Below are density of states near the Fermi level, substitution energy and distance to the site's neighbours for 12 bismuth-doped crystals. The values come from r2SCAN calculations run in the unnamed code.

```
crystal,crystal structure,defect,DOS within 0.4 eV of the Fermi level (states/eV per atom),substitution energy (eV),mean distance to neighbours (Å)
TiTaCN,R3m,"Bi-doped, cell of 52 atoms",0.31,8.9,2.329
TaNb5N6,Cm,"Bi-doped, cell of 36 atoms",0.23,6.8,2.418
TaWN2,Pmm2,"Bi-doped, cell of 24 atoms",0.33,6.4,2.456
PdPtGe,Pm,"Bi-doped, cell of 27 atoms",0.21,1.3,2.804
WSiGe,Amm2,"Bi-doped, cell of 24 atoms",0.20,3.0,2.817
Ti2Si3Ge,P2,"Bi-doped, cell of 36 atoms",0.33,2.0,2.822
IrSn2,fluorite,"Bi-doped, cell of 24 atoms",0.41,0.6,2.823
W2B,I4/mcm,"Bi-doped, cell of 24 atoms",0.48,5.5,2.860
Ta2PdSe3S3,–,"Bi-doped, sheet, cell of 27 atoms",0.18,1.5,2.902
NbTe2,C2/m,"Bi-doped, cell of 27 atoms",0.46,1.3,2.936
Zn3Ag3Sn2,Pmm2,"Bi-doped, cell of 32 atoms",0.28,0.1,3.156
Na3Sn,I4/mmm,"Bi-doped, cell of 32 atoms",0.43,-0.9,3.392
```

The distance to the site's neighbours ranges from 2.329 Å for Bi-doped TiTaCN to 3.392 Å for Bi-doped Na3Sn. As a rule, where the distance to the site's neighbours is larger, the substitution energy is lower. Against the trend, Bi-doped W2B has a larger distance to the site's neighbours than Bi-doped PdPtGe, 2.860 Å against 2.804 Å, and a substitution energy that is higher, 5.5 eV against 1.3 eV.

The defects are neutral. Their energies refer to atoms exchanged with the pure elements.